# Calculated values of effective hole mass and lattice parameter a for crystals of space group Pm that contain sulfur

Calculations with GFN1-xTB, carried out in tblite, gave the effective hole mass and lattice parameter a of 8 crystals of space group Pm that contain sulfur shown in the table.

```
crystal     hole mass (mₑ)  a (Å)
W4SeS7                0.68   5.55
W4Se5S3               0.72   5.62
WMoS4                 0.75   5.60
W3MoSe4S4             0.76   5.63
W3MoSe6S2             0.78   5.67
W4Se7S                0.79   5.66
W2Mo2Se3S5            1.00   5.64
W2Mo2Se5S3            1.07   5.68
```

A tendency was seen for the effective hole mass to be larger in crystals with a larger lattice parameter a. Compared with W2Mo2Se3S5, W3MoSe6S2 had a larger lattice parameter a (5.67 Å against 5.64 Å) but a smaller effective hole mass (0.78 mₑ against 1.00 mₑ), contrary to the trend. The lattice parameter a was largest for W2Mo2Se5S3 (5.68 Å) and smallest for W4SeS7 (5.55 Å).